Each row is one of 15 crystals that contain chromium. The columns give bulk modulus and minimum optical phonon frequency. Every value was calculated with PET-OMat-S, using UPET.

```
crystal,structure,bulk modulus (GPa),min. optical phonon at Γ (cm⁻¹)
CrGeTe2,P-3m1,52.7,50
Cr4AlS8,F-43m,75.7,144
MgCr4Ga,P4/nmm,90.5,54
CrAl8W,C2/m,111.6,92
Cr4GaTlC2,P-6m2,129.8,53
CrCo3Si4,R3,192.3,176
CrFe3Si4,R3,193.4,183
Ti6CrSiC4,P-6m2,200.0,71
Cr3Ru3P2,Pm,219.4,102
ZrCr3B2,P6/mmm,231.6,156
Nb3CrN4,R-3m,273.9,-95
Cr2WMoN4,P3m1,286.6,61
Ta2Nb2CrN5,P-6m2,298.2,69
CrW2MoN4,P3m1,304.7,46
CrWN,P4/nmm,309.1,104
```

There is no clear pattern between the minimum optical phonon frequency and the bulk modulus in this data. The highest minimum optical phonon frequency belongs to CrFe3Si4, at 183 cm⁻¹. The lowest belongs to Nb3CrN4, at −95 cm⁻¹. Negative entries in the table mark imaginary phonon frequencies. Such a frequency shows that the structure is not stable in this form.